**Calculated distance to the site's neighbours, maximum gap near the Fermi level and substitution energy of cadmium-doped crystals**

The table below lists the distance to the site's neighbours, maximum gap near the Fermi level and substitution energy of 11 cadmium-doped crystals. All values were calculated with rVV10 in the unnamed plane-wave code.

| crystal | crystal structure | defect | mean distance to neighbours (Å) | max. gap near the Fermi level (eV) | substitution energy (eV) |
|---|---|---|---|---|---|
| GeBi2Te4 | R-3m | Cd-doped, cell of 28 atoms | 3.1531 | 0.616 | 0.3 |
| GeSb4Te7 | P-3m1 | Cd-doped, cell of 48 atoms | 3.1120 | 0.272 | -0.1 |
| GeSb4Te6S | P-3m1 | Cd-doped, cell of 48 atoms | 3.0998 | 0.316 | -0.1 |
| Ge2Sb4Te7Se | Cm | Cd-doped, cell of 28 atoms | 3.0848 | 0.227 | -0.2 |
| GeSb2Te2Se2 | R3m | Cd-doped, cell of 28 atoms | 2.9127 | 0.221 | -0.4 |
| Al2GaTe3 | C2/m | Cd-doped, cell of 36 atoms | 2.8461 | 0.730 | 0.7 |
| GeSe | Pnma | Cd-doped, cell of 32 atoms | 2.6996 | 0.759 | 0.0 |
| SnS2 | CdI2 type | Cd-doped, cell of 27 atoms | 2.6957 | 0.777 | 1.6 |
| As2S3 | P2_1/c | Cd-doped, cell of 40 atoms | 2.5936 | 1.145 | 0.7 |
| GaS | R-3m | Cd-doped, cell of 28 atoms | 2.5685 | 0.780 | 1.1 |
| MoO3 | P2_1/m | Cd-doped, cell of 32 atoms | 2.2046 | 1.083 | 10.3 |

Of all the crystals in the table, Cd-doped As2S3 has the largest maximum gap near the Fermi level, 1.145 eV, and Cd-doped GeSb2Te2Se2 has the smallest, 0.221 eV. As a general tendency, the substitution energy is higher where the maximum gap near the Fermi level is larger. Here is one case that does not fit: the maximum gap near the Fermi level is 1.145 eV for Cd-doped As2S3 and 0.777 eV for Cd-doped SnS2, while the substitution energy is 0.7 eV for Cd-doped As2S3 and 1.6 eV for Cd-doped SnS2, so Cd-doped As2S3 has the lower substitution energy of the two. The crystals that contain antimony, 4 in all, have a mean maximum gap near the Fermi level of 0.259 eV, while the other crystals have a mean of 0.841 eV. All defects here are neutral, and their energies are for atoms exchanged with the pure elements.